This page gathers transverse speed of sound, Poisson's ratio and estimated Vickers hardness for 11 crystals that contain arsenic. None of these numbers are measured. They come from PET-OMat-S calculations run in UPET.

```
crystal            transverse speed of sound (km/s)  Poisson's ratio  estimated Vickers hardness (GPa)
In4SbAs3 (P-43m)                              2.077           0.2819                                 3
InAs (Pa-3)                                   2.040           0.2756                                 4
In5As4P (R3m)                                 2.276           0.2715                                 4
In3AsP2 (Imm2)                                2.463           0.2699                                 4
GaInAs2 (P-4m2)                               2.358           0.2645                                 4
Ga3In3As5P (Pmm2)                             2.441           0.2620                                 5
Al5As2P3 (Imm2)                               3.898           0.2586                                 7
AlGa6Sb4As3 (R3m)                             2.457           0.2466                                 5
Ga5InAs5P (Cm)                                2.686           0.2454                                 5
Ga3As2N (I-4m2)                               2.992           0.2445                                 7
Ga6Sb3As2P (Pm)                               2.535           0.2394                                 5
```

The highest Poisson's ratio in the table belongs to In4SbAs3 (0.2819). The lowest Poisson's ratio belongs to Ga6Sb3As2P (0.2394). If you compare pairs of crystals, the one with the higher estimated Vickers hardness mostly has the lower Poisson's ratio. Not every pair follows this. For Al5As2P3 the estimated Vickers hardness is 7 GPa and the Poisson's ratio is 0.2586. For Ga6Sb3As2P they are 5 GPa and 0.2394. So the higher estimated Vickers hardness here comes with the higher Poisson's ratio. The 6 crystals that contain gallium have a mean Poisson's ratio of 0.2504. For the others the mean is 0.2715.